We calculate the net spin moments per atom of 11 crystals that contain cobalt with LDA, using GPAW 26.7.0, and collect the results in the table below. The crystal structures stem from an earlier relaxation with r2SCAN. The formula fixes the mean atomic mass, so this column is not a calculated result.

```
crystal      structure  net moment per atom (μB)  mean atomic mass (u)
Zn3CoF8           C2/m                      0.25                 33.92
Ba2CoMoO6        Fm-3m                      0.30                 52.55
CoNi         NiAs type                      1.13                 58.81
MnCo2Ge        Heusler                      1.25                 61.36
TaAlCo6          P-6m2                      0.66                 70.19
Co6NiIr          P-6m2                      1.27                 75.56
CoCu2Sn        Heusler                      0.20                 76.18
Co4RuMo3            C2                      0.00                 78.08
CoNi2Ir3Si3       P3m1                      0.13                 93.03
CoRu4Mo3            C2                      0.10                 93.88
Ga4CoIr3         Im-3m                      0.00                114.31
```

The table shows a tendency for the mean atomic mass to decrease as the net spin moment per atom increases. Co6NiIr departs from this tendency. Its net spin moment per atom is larger than that of Zn3CoF8 (1.27 μB against 0.25 μB), but its mean atomic mass is higher (75.56 u against 33.92 u). Averaging over the 3 crystals that contain nickel, we obtain a net spin moment per atom of 0.84 μB. The remaining crystals average 0.35 μB.